# Calculated values of maximum shift of a host atom, defect formation energy and maximum gap near the Fermi level for point defects in crystals that contain sulfur

The table reports maximum shift of a host atom, defect formation energy and maximum gap near the Fermi level for 9 point defects in crystals that contain sulfur. These values were not measured but calculated, with r2SCAN in VASP 6.6.1.

```
crystal     crystal structure                                     defect  max. shift of a host atom (Å)  defect formation energy (eV)  max. gap near the Fermi level (eV)
Pb2SeS                 P4/mmm         Se-on-S antisite, cell of 32 atoms                           0.05                         -0.06                               0.530
SrS2                   I4/mcm                S vacancy, cell of 23 atoms                           0.32                          1.28                               1.895
Ba2ZrTe2S2             I4/mmm          Te interstitial, cell of 36 atoms                           1.33                          1.56                               0.439
MgSn2Se2S               P-3m1               Mg vacancy, cell of 23 atoms                           0.31                          2.21                               0.349
Al4TeSeS2                   –        Te vacancy, sheet, cell of 31 atoms                           0.45                          2.28                               1.457
KPH2SO3                    Cm                H vacancy, cell of 31 atoms                           0.37                          2.34                               4.964
Mg3CdTeS3                P3m1               Te vacancy, cell of 31 atoms                           0.95                          3.10                               1.056
ZnS                    P6_3mc  S vacancy (site 1 of 4), cell of 47 atoms                           0.54                          4.03                               2.415
Ba2Li2CS                P-6m2                S vacancy, cell of 23 atoms                           0.12                          5.18                               0.400
```

No clear relation between defect formation energy and maximum shift of a host atom is apparent in this table. The highest defect formation energy in the table is found for the S vacancy in Ba2Li2CS (5.18 eV), and the lowest defect formation energy for the Se-on-S antisite in Pb2SeS (-0.06 eV). All defects considered are neutral. Their energies are given for atoms exchanged with the pure elements.